### Calculated c-axis product of resistivity and mean free path and Fermi velocity for crystals that contain niobium

Below are the c-axis product of resistivity and mean free path and Fermi velocity of 15 crystals that contain niobium, all computed with PBE using Quantum ESPRESSO 7.5.

| crystal | structure | c-axis product of resistivity and mean free path (×10⁻¹⁶ Ω m²) | mean Fermi velocity (×10⁵ m/s) |
|---|---|---|---|
| NbRh | P4/mmm | 5.673 | 5.9 |
| NbB2 | P6/mmm | 5.879 | 8.1 |
| NbIr | P4/mmm | 6.236 | 6.1 |
| NbSiCN | P4/mmm | 6.256 | 6.6 |
| TaNbC2 | P4/mmm | 7.189 | 8.5 |
| NbC | WC type | 8.422 | 3.6 |
| NbAl | I4_1/amd | 8.617 | 4.3 |
| TaNbN | P3m1 | 9.489 | 6.2 |
| ZrNbC2 | R-3m | 9.987 | 6.3 |
| TiNbSi2 | P4/mmm | 12.314 | 3.8 |
| NbSiC2 | P-4m2 | 13.363 | 3.4 |
| ZrNbCN | P3m1 | 15.173 | 4.7 |
| NbVN2 | P3m1 | 15.841 | 2.6 |
| NbRuCN | P3m1 | 18.415 | 3.0 |
| NbCrCN | P3m1 | 19.785 | 2.6 |

Fermi velocity and c-axis product of resistivity and mean free path mostly run opposite: a higher Fermi velocity usually comes with a smaller c-axis product of resistivity and mean free path. Compare TaNbC2 and NbRh: the Fermi velocity of TaNbC2 is higher (8.5 ×10⁵ m/s against 5.9 ×10⁵ m/s), but its c-axis product of resistivity and mean free path is larger (7.189 ×10⁻¹⁶ Ω m² against 5.673 ×10⁻¹⁶ Ω m²). NbCrCN has the largest c-axis product of resistivity and mean free path in the table, 19.785 ×10⁻¹⁶ Ω m², and NbRh the smallest c-axis product of resistivity and mean free path, 5.673 ×10⁻¹⁶ Ω m².

These calculations say nothing about whether each crystal can be made, and some of them have only been proposed on paper.